# Electron affinity and band gap of films that contain aluminium

What follows is a table of electron affinity and band gap for 10 films that contain aluminium, computed with HSEsol in VASP. For the crystal structures, a relaxation with another method, PBE, was done first.

| crystal | crystal structure | film | electron affinity (eV) | band gap (eV) |
|---|---|---|---|---|
| AlGaSbAs(11-20) | P3m1 | 6.3 Å | 4.526 | 1.000 |
| AlInSbP(11-20) | P3m1 | 6.5 Å | 4.231 | 1.375 |
| AlInCu2O4(11-20) | P-3m1 | 7.8 Å | 4.025 | 1.504 |
| Al2GaSbAs2(11-20) | P3m1 | 8.4 Å | 3.976 | 1.530 |
| AlIn2As2P(11-20) | P3m1 | 8.4 Å | 3.795 | 1.857 |
| AlB2P3(11-20) | P3m1 | 3.4 Å | 3.909 | 2.259 |
| AlIn2As3(11-20) | P3m1 | 4.3 Å | 3.452 | 2.316 |
| ScAlGaN3(010) | Imm2 | 6.6 Å | 2.141 | 3.034 |
| AlN(10-10) | wurtzite | 13.6 Å | 2.698 | 3.866 |
| MgAlGaO4(11-20) | R3m | 7.9 Å | 3.059 | 3.918 |

There is a tendency for a larger band gap to go with a smaller electron affinity. It is a tendency, not a strict rule. An example that does not fit is MgAlGaO4(11-20), whose band gap of 3.918 eV is larger than the 3.034 eV of ScAlGaN3(010), while its electron affinity, at 3.059 eV, is larger than the 2.141 eV of ScAlGaN3(010).